The band gaps of 13 crystals that contain lead follow. They were calculated with FLEUR, using PBEsol. Structures: relaxed first with HSE06, a separate method. The mean atomic mass is taken directly from the formula.

```
crystal	structure	band gap (eV)	mean atomic mass (u)
Ca3PbF8	Pm-3m	5.0	40
Ca2PbO4	I4/mmm	1.6	50
BaTi2PbO6	P4mm	1.7	54
CaPbF4	P4/mmm	4.4	54
Sr2PbO4	I4/mmm	1.5	64
CaPb3F8	Pm-3m	4.5	68
ZrPb2O4	I4/mmm	1.8	81
SrPbO2	P-3m1	0.9	82
MgPb2S3	Immm	0.6	89
PbS2	Fd-3m	0.4	90
BaCa2PbBiSbS	I4mm	0.3	112
PbS	rock salt	0.3	120
PbTe	rock salt	0.7	167
```

In most cases a larger band gap goes with a lower mean atomic mass. This is a tendency, not a law. An exception: CaPb3F8 has a larger band gap than Ca2PbO4 (4.5 eV against 1.6 eV). Its mean atomic mass is higher all the same (68 u against 50 u). Split the table. The 3 crystals that contain fluorine average 4.6 eV in band gap. The others average 1.0 eV.